Calculated bulk modulus, shear modulus and longitudinal speed of sound for crystals that contain germanium

For this part of the report we calculated the bulk modulus, shear modulus and longitudinal speed of sound of 15 crystals that contain germanium using PET-OMat-S in UPET 0.3.1, and the results are collected in the table. The mean atomic mass column is simply worked out from each formula.

| crystal | structure | bulk modulus (GPa) | shear modulus (GPa) | mean atomic mass (u) | longitudinal speed of sound (km/s) |
|---|---|---|---|---|---|
| Ti4Al3Si4Ge | C2 | 117.47 | 64.1 | 38.12 | 6.99 |
| GeSnAsP | Cm | 51.93 | 27.9 | 74.31 | 3.99 |
| Li2GeSe3 | Imm2 | 28.26 | 10.8 | 53.90 | 3.40 |
| Sr2Ca2GeSn | Pmn2_1 | 29.36 | 19.0 | 74.46 | 3.83 |
| Co4SiGe7 | C2 | 129.90 | 59.5 | 64.35 | 5.31 |
| Fe9Pt2Ge | Cmmm | 141.10 | 25.8 | 80.45 | 4.09 |
| LaPd2Ge3 | P6/mmm | 94.90 | 19.4 | 94.94 | 3.85 |
| Li2CuGe | F-43m | 61.79 | 42.0 | 37.51 | 5.00 |
| IrMoSiGe | Pmm2 | 209.15 | 59.9 | 97.22 | 5.06 |
| VMoGe4 | Cmme | 144.88 | 110.6 | 72.90 | 6.05 |
| Ta2W2Si7Ge | Imm2 | 186.69 | 141.7 | 83.23 | 6.26 |
| Ti4PdPt3Ge4 | P-43m | 150.62 | 55.8 | 97.80 | 4.97 |
| MgGeAs2 | Pna2_1 | 50.58 | 25.2 | 61.69 | 4.59 |
| Ni5Pd3Si2Ge6 | Pm | 132.19 | 46.4 | 69.04 | 4.94 |
| Ge2SnPb | Cm | 39.90 | 21.5 | 117.79 | 3.33 |

- IrMoSiGe comes out with the highest bulk modulus in the table, 209.15 GPa, while Li2GeSe3 has the lowest, 28.26 GPa.
- In general, the shear modulus and the bulk modulus go up together, although not in every case.
- One case that goes against this is Ti4Al3Si4Ge compared with Fe9Pt2Ge. With a shear modulus of 64.1 GPa against 25.8 GPa, Ti4Al3Si4Ge has the higher shear modulus, but its bulk modulus of 117.47 GPa is lower than the 141.10 GPa of Fe9Pt2Ge.
- The same thing happens with GeSnAsP and LaPd2Ge3. Even though GeSnAsP has the higher shear modulus, at 27.9 GPa versus 19.4 GPa, its bulk modulus is lower: 51.93 GPa for GeSnAsP and 94.90 GPa for LaPd2Ge3.
- The shear modulus is almost the same for Co4SiGe7 (59.5 GPa) and IrMoSiGe (59.9 GPa), while the bulk modulus differs clearly: 129.90 GPa against 209.15 GPa.